Values of defect formation energy and gap between filled and empty levels obtained for oxygen interstitials

This section records the defect formation energy and gap between filled and empty levels calculated for 13 oxygen interstitials. All values came from PBEsol calculations carried out in Quantum ESPRESSO 7.5.

| crystal | crystal structure | defect | defect formation energy (eV) | gap between filled and empty levels (eV) |
|---|---|---|---|---|
| ScGaO3 | P6_3/mmc | O interstitial, cell of 31 atoms | 0.35 | 2.40 |
| Si14GeC | P-4m2 | O interstitial, cell of 33 atoms | -2.95 | 0.20 |
| AlGa2N3 | Imm2 | O interstitial, cell of 31 atoms | 1.31 | 2.29 |
| Ba2HfTiO6 | Amm2 | O interstitial, cell of 31 atoms | 1.20 | 2.43 |
| GaInO3 | R3c | O interstitial, cell of 41 atoms | 2.07 | 1.53 |
| ZrHf3O8 | I-42m | O interstitial, cell of 25 atoms | 2.02 | 4.12 |
| SiO2 | rutile | O interstitial, cell of 49 atoms | 5.41 | 5.34 |
| Ba2CuClO2 | R-3m | O interstitial, cell of 25 atoms | -0.80 | 0.44 |
| LaYO3 | P3m1 | O interstitial, cell of 31 atoms | 0.41 | 3.75 |
| CdSe | wurtzite | O interstitial, cell of 37 atoms | 0.11 | 0.44 |
| TaNbO5 | Pmc2_1 | O interstitial, cell of 29 atoms | 1.20 | 2.00 |
| HfTiO4 | P2_1 | O interstitial, cell of 25 atoms | 1.71 | 2.43 |
| Al2CS | R3m | O interstitial, cell of 29 atoms | -1.44 | 0.81 |

Of the crystals in the table, the O interstitial in SiO2 had the largest gap between filled and empty levels, at 5.34 eV, and the O interstitial in Si14GeC the smallest, at 0.20 eV. On the whole, where the defect formation energy was higher, the gap between filled and empty levels was larger too. This tendency did not hold for the O interstitial in GaInO3 and the O interstitial in LaYO3. Although the O interstitial in GaInO3 had the higher defect formation energy (2.07 eV against 0.41 eV), its gap between filled and empty levels of 1.53 eV was smaller than the 3.75 eV of the O interstitial in LaYO3. Splitting the table gave a mean gap between filled and empty levels of 2.72 eV for the 9 crystals that contain oxygen and of 0.94 eV for the others.

Only neutral defects were considered, and the reference for exchanged atoms was the pure elements.